## The maximum shift of a host atom, outward shift of the neighbours and maximum gap near the Fermi level of point defects in crystals that contain selenium

In the table that follows, 7 point defects in crystals that contain selenium are listed together with their maximum shift of a host atom, outward shift of the neighbours and maximum gap near the Fermi level, as calculated with GFN1-xTB in tblite 0.8.0.

```
crystal    crystal structure                                                                                 defect  max. shift of a host atom (Å)  mean outward shift of neighbours (Å)  max. gap near the Fermi level (eV)
WSeS                    C2/m                                       S-on-Se antisite (site 1 of 2), cell of 24 atoms                          0.027                                 −0.02                                1.60
PtSe2                      –                                             Pt-on-Se antisite, sheet, cell of 36 atoms                          0.029                                 −0.02                                1.06
MoSeS                      –                                              Se-on-S antisite, sheet, cell of 36 atoms                          0.046                                  0.00                                1.26
W4SeS7                     –                                       S vacancy (site 1 of 3), sheet, cell of 35 atoms                          0.158                                 −0.07                                1.40
W3MoSe8                P-6m2                                             Se vacancy (site 1 of 4), cell of 35 atoms                          0.195                                 −0.16                                0.54
WMoSe4                 P-6m2  Se vacancy (next to 3 Mo), −1.6% biaxial strain in the (0001) plane, cell of 23 atoms                          0.214                                 −0.12                                0.45
Mo5Te2Se8                  –                                      Te vacancy (site 2 of 2), sheet, cell of 29 atoms                          0.354                                 −0.15                                0.54
```

The outward shift of the neighbours tends to be smaller where the maximum shift of a host atom is larger. Comparison of the Se-on-S antisite in MoSeS with the S-on-Se antisite in WSeS shows a departure from this pattern. The maximum shift of a host atom of the Se-on-S antisite in MoSeS is larger (0.046 Å compared with 0.027 Å), whereas its outward shift of the neighbours is larger (0.00 Å compared with −0.02 Å).